Mean nearest-neighbour distance and surface energy in a set of films that contain indium

For 17 films that contain indium, the mean nearest-neighbour distance and surface energy were calculated with MACE-MPA-0 using MACE, and the results are collected in the table below.

```
crystal           crystal structure    film  mean nearest-neighbour distance (Å)  surface energy (J/m²)
InSb(100)                     I-4m2  17.4 Å                               3.0349                  0.270
GaInTe2(11-20)                 R-3m   8.6 Å                               2.8918                  0.197
In4CuAg(100)                   I422   6.9 Å                               2.7682                  0.485
AlIn2Sb3(100)                 I-4m2   9.1 Å                               2.7635                  0.419
In2AsP(11-20)                  P3m1   4.2 Å                               2.5316                  0.406
InNi3(0001)                P6_3/mmc   4.2 Å                               2.5023                  1.308
Al4InSbAs4(010)                Imm2   8.2 Å                               2.5022                  0.543
GaInP2(100)                  Pmn2_1   6.0 Å                               2.3956                  0.616
Al2InP3(100)                 Cmc2_1   6.0 Å                               2.3633                  0.718
Ga3In2As3N2(100)               Imm2   5.8 Å                               2.2543                  0.547
Sc5InN6(010)                   Cmmm   6.8 Å                               2.1998                  1.376
ScZnInO4(11-20)                 R3m   6.9 Å                               2.0085                  0.979
GaInO3(0001)                    R-3   9.4 Å                               2.0050                  1.165
InGaZnO4(11-20)                 R3m   8.4 Å                               1.9754                  1.013
NbInO4(001)                    P2/c  10.3 Å                               1.9672                  1.062
AlInO3(10-10)              P6_3/mmc   5.7 Å                               1.9100                  0.753
AlInCu2O4(11-20)              P-3m1   6.1 Å                               1.8718                  0.637
```

The highest surface energy in the table belongs to Sc5InN6(010) (1.376 J/m²). The lowest surface energy belongs to GaInTe2(11-20) (0.197 J/m²). As a rule, though not without exceptions, the crystals with a larger mean nearest-neighbour distance are those with a lower surface energy. One departure from the trend involves InNi3(0001) and AlInCu2O4(11-20). The mean nearest-neighbour distance is 2.5023 Å for InNi3(0001) and 1.8718 Å for AlInCu2O4(11-20), whereas the surface energy is 1.308 J/m² and 0.637 J/m² respectively, so the surface energy of InNi3(0001) is higher despite its larger mean nearest-neighbour distance. If the table is divided according to whether the crystals contain antimony, the 3 that do have a mean surface energy of 0.411 J/m² and the rest 0.804 J/m².